This section records the volume per atom, refractive index and static permittivity calculated for 8 crystals of space group Cmcm. All values came from PBEsol calculations carried out in VASP.

| crystal | volume per atom (Å³) | long-wavelength refractive index | static relative permittivity |
|---|---|---|---|
| NaMgF3 | 11.0 | 1.41 | 6.3 |
| BaSO4 | 16.6 | 1.62 | 7.0 |
| SrO2 | 17.1 | 1.69 | 6.9 |
| LiH2BrO | 12.2 | 1.75 | 9.1 |
| Li2TeO4 | 11.9 | 1.86 | 11.4 |
| VAlO4 | 10.8 | 2.04 | 9.3 |
| Ba2SrO3 | 18.8 | 2.12 | 21.5 |
| NaTaO3 | 11.8 | 2.31 | 174.4 |

No crystal in the table exceeded Ba2SrO3 in volume per atom (18.8 Å³), and none fell below VAlO4 (10.8 Å³). The values did not reveal any clear connection between the volume per atom and the refractive index. With almost the same volume per atom (11.0 Å³ against 10.8 Å³), NaMgF3 and VAlO4 still differed markedly in refractive index (1.41 against 2.04).